Crystals of four elements compared by formation energy and band gap

The table below lists the formation energy and band gap of 8 crystals of four elements, calculated with PBE in Quantum ESPRESSO 7.5. No calculation is behind the mean atomic mass. It is fixed by the formula.

\begin{tabular}{lrrrr}
\hline
crystal & structure & formation energy (eV/atom) & band gap (eV) & mean atomic mass (u) \\
\hline
CdW6SiSe6 & P-6 & -0.0160 & 0.000 & 123 \\
Mg2Mn6CN & P4/mmm & -0.0813 & 0.000 & 40 \\
Ba3SrZr4O12 & Pm & -3.2840 & 3.344 & 53 \\
Al3Ga4As4P3 & R3m & -0.4444 & 0.954 & 54 \\
Ga8Sb3As2P3 & Pm & -0.2569 & 0.000 & 73 \\
TaNbP2O10 & P4mm & -2.4962 & 3.236 & 35 \\
Li2TaNbO6 & C2/m & -2.5953 & 3.715 & 38 \\
HfTi3VN5 & R3m & -1.5587 & 0.000 & 44 \\
\hline
\end{tabular}

Of the crystals in the table, 3 contain oxygen. Their mean band gap is 3.432 eV, compared with 0.191 eV for the remainder. Formation energy and band gap tend to move in opposite directions here, with some exceptions. Against the tendency, Al3Ga4As4P3 shows a higher formation energy than HfTi3VN5 (-0.4444 eV/atom vs. -1.5587 eV/atom), while its band gap is larger (0.954 eV vs. 0.000 eV).